The following table contains 12 crystals that contain lithium. For each, the elastic constant C12, minimum direct gap, shear modulus and effective electron mass were computed with PBE in VASP.

<table>
<tr><th>crystal</th><th>C12 (GPa)</th><th>minimum direct gap (eV)</th><th>shear modulus (GPa)</th><th>electron mass (mₑ)</th></tr>
<tr><td>LiGaAsI (R3m)</td><td>20</td><td>0.7</td><td>16.27</td><td>0.07</td></tr>
<tr><td>Li4PbSe2I2 (P4/mmm)</td><td>18</td><td>0.9</td><td>11.35</td><td>0.27</td></tr>
<tr><td>Na3LiI4 (P-43m)</td><td>11</td><td>3.8</td><td>2.40</td><td>0.36</td></tr>
<tr><td>Li2LuInO4 (I-4m2)</td><td>163</td><td>2.9</td><td>42.52</td><td>0.37</td></tr>
<tr><td>NaLiBrCl (R3m)</td><td>20</td><td>4.5</td><td>11.31</td><td>0.39</td></tr>
<tr><td>CaLi2MgP2O8 (P-3)</td><td>72</td><td>5.6</td><td>46.44</td><td>0.50</td></tr>
<tr><td>Li6CdO4 (P4_2/nmc)</td><td>69</td><td>2.8</td><td>31.83</td><td>0.53</td></tr>
<tr><td>CsLiTeO4 (I-4)</td><td>16</td><td>2.9</td><td>10.98</td><td>0.77</td></tr>
<tr><td>Li2SnF6 (P-31m)</td><td>29</td><td>5.1</td><td>34.46</td><td>0.80</td></tr>
<tr><td>NaLiV2O4 (P-3m1)</td><td>108</td><td>1.2</td><td>113.00</td><td>1.31</td></tr>
<tr><td>LiPtClO6 (P312)</td><td>102</td><td>1.2</td><td>30.24</td><td>1.54</td></tr>
<tr><td>LiTaO3 (R-3)</td><td>107</td><td>4.4</td><td>31.24</td><td>2.94</td></tr>
</table>

As a rule, the crystals whose shear modulus is higher are also those whose elastic constant C12 is higher. The tendency is not without exceptions. One departure from the trend concerns Li2SnF6 and LiPtClO6. With a shear modulus of 34.46 GPa, Li2SnF6 lies above LiPtClO6 at 30.24 GPa, but its elastic constant C12, 29 GPa, is lower than that of LiPtClO6, 102 GPa. The highest elastic constant C12 in the table belongs to Li2LuInO4 (163 GPa), the lowest to Na3LiI4 (11 GPa).